Calculated band gaps are given for 14 crystals that contain potassium. The calculations used PBEsol and were run in GPAW 26.7.0. Unlike the other columns, the mean atomic mass is obtained from the formula and not computed.

```json
[
  {"crystal": "KOs2O6 (Fd-3m)", "band gap (eV)": 0.00, "mean atomic mass (u)": 57.3},
  {"crystal": "KLaRu2O6 (P4/mmm)", "band gap (eV)": 0.00, "mean atomic mass (u)": 47.6},
  {"crystal": "CsKSe (half-Heusler)", "band gap (eV)": 1.85, "mean atomic mass (u)": 83.7},
  {"crystal": "K2PtF4 (Fmmm)", "band gap (eV)": 0.00, "mean atomic mass (u)": 49.9},
  {"crystal": "KBa3 (P6_3/mmc)", "band gap (eV)": 0.00, "mean atomic mass (u)": 112.8},
  {"crystal": "CsK2TeH (P4/mmm)", "band gap (eV)": 2.13, "mean atomic mass (u)": 67.9},
  {"crystal": "K2Cu2Br3Cl3 (Cm)", "band gap (eV)": 0.00, "mean atomic mass (u)": 55.1},
  {"crystal": "K2Li2AsBr (R3m)", "band gap (eV)": 0.31, "mean atomic mass (u)": 41.2},
  {"crystal": "K2AlIn (F-43m)", "band gap (eV)": 0.00, "mean atomic mass (u)": 55.0},
  {"crystal": "CsKPb2Br6 (P4/mmm)", "band gap (eV)": 1.39, "mean atomic mass (u)": 106.6},
  {"crystal": "KNa4AuSb2 (R-3m)", "band gap (eV)": 0.39, "mean atomic mass (u)": 71.4},
  {"crystal": "K2HgO2 (I4/mmm)", "band gap (eV)": 2.14, "mean atomic mass (u)": 62.2},
  {"crystal": "KCu3O2 (R-3m)", "band gap (eV)": 1.28, "mean atomic mass (u)": 43.6},
  {"crystal": "KPH2SO3 (Cm)", "band gap (eV)": 4.57, "mean atomic mass (u)": 19.0}
]
```

In these data the band gap is not a useful indicator of the mean atomic mass.